**Mean nearest-neighbour distance and density of crystals of space group Cm**

I ran PET-MAD-S 1.6 calculations in UPET for 7 crystals of space group Cm. The table gives their mean nearest-neighbour distance and density.

```
crystal      mean nearest-neighbour distance (Å)  density (g/cm³)
Cd5HgTe6                                    2.84              6.0
Hg7Te5SeS                                   2.73              7.7
AlGaIn4P6                                   2.47              4.3
ZrWN                                        2.12             11.7
InB3As2P2                                   2.08              4.8
Al2Ga3In3N8                                 1.96              5.9
AlGa3In3BN8                                 1.88              6.0
```

The mean nearest-neighbour distance ranges from 1.88 Å for AlGa3In3BN8 to 2.84 Å for Cd5HgTe6. Knowing the mean nearest-neighbour distance of a crystal here tells you little about its density.